Table of elastic constant C44, shear modulus and minimum optical phonon frequency for crystals of space group P3m1

Listed here are 9 crystals of space group P3m1 with their elastic constant C44, shear modulus and minimum optical phonon frequency, as calculated with PET-OMAD-S in UPET. Unlike the other columns, the mean atomic mass comes from the formula and not from any calculation.

| crystal | mean atomic mass (u) | C44 (GPa) | shear modulus (GPa) | min. optical phonon at Γ (cm⁻¹) |
|---|---|---|---|---|
| Al3Ga2BAs6 | 57 | 33.9 | 38.6 | 39.24 |
| PdPtPbSb | 158 | 38.8 | 30.1 | 79.88 |
| TaSi7C8 | 30 | 75.5 | 124.9 | 53.62 |
| Si3Ge4Pb | 73 | 26.9 | 33.4 | 31.37 |
| TaNb4CN4 | 62 | 164.5 | 178.5 | 87.18 |
| Be3CdSe2S2 | 45 | 31.6 | 37.9 | 48.97 |
| ZrNb3Al2C2 | 56 | 117.2 | 100.8 | 76.61 |
| Mg3Cd3Se2S4 | 58 | 13.8 | 15.8 | 24.67 |
| AlGa2In3N6 | 50 | 56.4 | 68.0 | 51.40 |

- Of the crystals listed, TaNb4CN4 has the highest minimum optical phonon frequency, 87.18 cm⁻¹, and Mg3Cd3Se2S4 the lowest, 24.67 cm⁻¹.
- I see a general tendency for the elastic constant C44 to be higher in crystals whose minimum optical phonon frequency is higher.
- Compare PdPtPbSb and TaSi7C8. Although the minimum optical phonon frequency of PdPtPbSb (79.88 cm⁻¹) is higher than that of TaSi7C8 (53.62 cm⁻¹), the elastic constant C44 of PdPtPbSb (38.8 GPa) is lower than that of TaSi7C8 (75.5 GPa).
- Averaged over the 3 crystals that contain carbon, the minimum optical phonon frequency comes to 72.47 cm⁻¹, against 45.92 cm⁻¹ for the rest.